Calculated work function, surface energy and density of states near the Fermi level for films that contain iridium

The data set contains 12 films that contain iridium. For each, the work function, surface energy and density of states near the Fermi level were calculated with PBEsol, using VASP.

| crystal | crystal structure | film | work function (eV) | surface energy (J/m²) | DOS within 0.2 eV of the Fermi level (states/eV per atom) |
|---|---|---|---|---|---|
| PdIr5(10-10) | P-3m1 | 4.7 Å | 5.388 | 3.0 | 1.617 |
| AlIr(110) | CsCl type | 6.3 Å | 5.083 | 2.2 | 0.535 |
| HfIr3(111) | Cu3Au type | 6.8 Å | 5.014 | 2.8 | 1.121 |
| Pd3Ir2(001) | Immm | 13.6 Å | 4.990 | 2.1 | 1.500 |
| Al5Ni2IrRu2(110) | P4mm | 4.2 Å | 4.894 | 2.3 | 0.964 |
| Pd2RhIr(010) | C2/m | 4.1 Å | 4.842 | 2.5 | 1.850 |
| NiIrRuSi6(100) | Imm2 | 5.8 Å | 4.840 | 1.5 | 0.313 |
| NiIrGe2(010) | P2_1/m | 7.2 Å | 4.761 | 1.8 | 0.564 |
| NiIrSiGe(110) | Pmm2 | 6.8 Å | 4.750 | 1.2 | 0.433 |
| Co3IrRu2(10-10) | P-3m1 | 9.1 Å | 4.725 | 2.8 | 1.303 |
| Al2CuIr(10-10) | P6_3mc | 3.6 Å | 4.562 | 2.3 | 0.515 |
| LaIrP(110) | I4_1md | 7.3 Å | 3.496 | 1.3 | 0.491 |

In general, a higher surface energy is accompanied by a higher density of states near the Fermi level, with some exceptions. One case that departs from this is Al5Ni2IrRu2(110), whose surface energy of 2.3 J/m² exceeds the 2.1 J/m² of Pd3Ir2(001), while its density of states near the Fermi level of 0.964 states/eV per atom is lower than the 1.500 states/eV per atom of Pd3Ir2(001).

Another exception is found for Al2CuIr(10-10) and NiIrGe2(010). Of the two, Al2CuIr(10-10) has the higher surface energy, at 2.3 J/m² against 1.8 J/m², while its density of states near the Fermi level (0.515 states/eV per atom) is lower than that of NiIrGe2(010) (0.564 states/eV per atom). The density of states near the Fermi level ranges from 0.313 states/eV per atom for NiIrRuSi6(100) to 1.850 states/eV per atom for Pd2RhIr(010). For the 3 crystals that contain palladium, the density of states near the Fermi level averages 1.656 states/eV per atom. The other crystals average 0.693 states/eV per atom.